### Calculated formation energy and volume per atom of crystals of space group Cm

Each row gives the calculated formation energy and volume per atom for one of 17 crystals of space group Cm. The calculations used PET-OMat-S, run in UPET.

```
crystal        formation energy (eV/atom)  volume per atom (Å³)
Si2GeC5                             0.262                 9.625
CoNi2PdSi8                         -0.349                13.800
YInN2                              -0.773                13.892
ScGaInN3                           -0.701                14.031
AlGaB4As6                           0.015                16.890
Si7Ge2SnC2                          0.283                17.983
SnC                                 0.861                18.989
AlIn3P2N2                          -0.181                19.141
Si11Ge                              0.005                20.649
Al3Ga2InAs2P4                      -0.441                22.629
Si5GeSn2                            0.127                24.231
Ga4Sb4As3P5                         0.008                25.217
Ga5InSb3As3                        -0.190                27.859
ZnCd3HgSe5                         -0.545                28.717
Ga3In3Sb2As4                       -0.195                28.811
SnPb2Te2Se                         -0.412                32.999
SnPb                                0.157                40.120
```

At the two ends of the range in volume per atom stand SnPb, with 40.120 Å³, and Si2GeC5, with 9.625 Å³. No clear relation between volume per atom and formation energy is apparent in this table.